### Table of minimum direct gaps for crystals of space group Pmm2

The values below are calculated, not measured. They give the minimum direct gaps of 8 crystals of space group Pmm2, from PBEsol0 runs in VASP. The atomic positions and cells had been relaxed with PBEsol before these runs. Note one point about the mean atomic mass. It is taken from the formula, not calculated.

```
crystal        minimum direct gap (eV)  mean atomic mass (u)
BaTi2PbO6                          4.1                  53.6
Cs2Pb2IBr2Cl3                      3.0                 107.3
BaSrZr2O6                          5.8                  50.3
YScAl2N4                           2.7                  30.5
YAl2InN4                           3.1                  39.2
SrTi2PbO6                          4.2                  48.7
ZrTiPb2O6                          4.3                  64.9
CaTi2PbO6                          4.7                  43.9
```

The minimum direct gap does not follow the mean atomic mass in any clear way here. Split the table in two. The 5 crystals that contain oxygen have a mean minimum direct gap of 4.6 eV. The remaining ones average 2.9 eV. The series CaTi2PbO6 4.7 eV, SrTi2PbO6 4.2 eV, BaTi2PbO6 4.1 eV replaces one element by heavier members of its group. The minimum direct gap falls each time.